**Crystals that contain ruthenium: densities of states near the Fermi level**

For 14 crystals that contain ruthenium we computed the densities of states near the Fermi level with LDA (VWN) in FLEUR, and the results are collected in the table. Before these calculations, the structures had already been relaxed with PBEsol. The mean atomic mass is not a calculated property here. It is taken straight from the composition given by the formula.

```
crystal              mean atomic mass (u)  DOS within 0.2 eV of the Fermi level (states/eV per atom)
BaSrRu2O6 (Fm-3m)                      52                                                      0.784
Cr2FeRuN (P4/mmm)                      55                                                      1.189
RuSi (CsCl type)                       65                                                      0.113
Y2FeRuSi2 (P-4m2)                      65                                                      0.841
CoRuSiGe (P4mm)                        65                                                      0.531
YRu2P2 (I4/mmm)                        71                                                      0.373
Ru5Si3Ge2 (P2/m)                       73                                                      0.173
Ni2PdRuGe4 (Pm)                        77                                                      0.329
NbCo2Ru (P4/mmm)                       78                                                      1.031
TiNbAl3IrRu4 (Amm2)                    82                                                      0.393
RuSe2 (rutile)                         86                                                      0.458
RuW3N4 (P3m1)                          89                                                      0.627
SmRuSi (P4/nmm)                        93                                                      4.420
IrRu (P-3m1)                          147                                                      0.847
```

The highest density of states near the Fermi level belongs to SmRuSi (4.420 states/eV per atom), the lowest density of states near the Fermi level to RuSi (0.113 states/eV per atom). We looked for a trend between the density of states near the Fermi level and the mean atomic mass here and found none worth stating. Y2FeRuSi2 and IrRu have almost the same density of states near the Fermi level, 0.841 states/eV per atom and 0.847 states/eV per atom, but their mean atomic mass differs clearly, 65 u against 147 u.